Below are band gaps for 10 crystals that contain oxygen. The values were computed with rSCAN, using VASP. Structures: relaxed with r2SCAN prior to these calculations. Mean atomic masses are taken from the formulas, not from the calculations.

\begin{tabular}{lrrr}
\hline
crystal & structure & band gap (eV) & mean atomic mass (u) \\
\hline
VCrO4 & Cmmm & 0.0 & 27.8 \\
Zr3NbO8 & Pmmm & 0.0 & 41.2 \\
CrWO6 & P4cc & 0.2 & 41.5 \\
ZnGa4CdO8 & F-43m & 2.6 & 41.8 \\
SrPd2O6 & P-31m & 0.0 & 44.1 \\
LaScO3 & P3m1 & 3.9 & 46.4 \\
Nb3MoO6 & R3 & 0.0 & 47.1 \\
Zr3TiSe2O6 & Pm & 1.2 & 48.0 \\
NbWO5 & I4mm & 0.0 & 51.0 \\
Cu7AgO4 & C2/m & 0.7 & 51.4 \\
\hline
\end{tabular}

Similar mean atomic mass, different band gap: Zr3NbO8 (41.2 u, 0.0 eV) and ZnGa4CdO8 (41.8 u, 2.6 eV). In this table, band gap does not follow mean atomic mass in any clear way. Of the crystals listed, 3 contain niobium. Their mean band gap is 0.0 eV, against 1.2 eV for the others.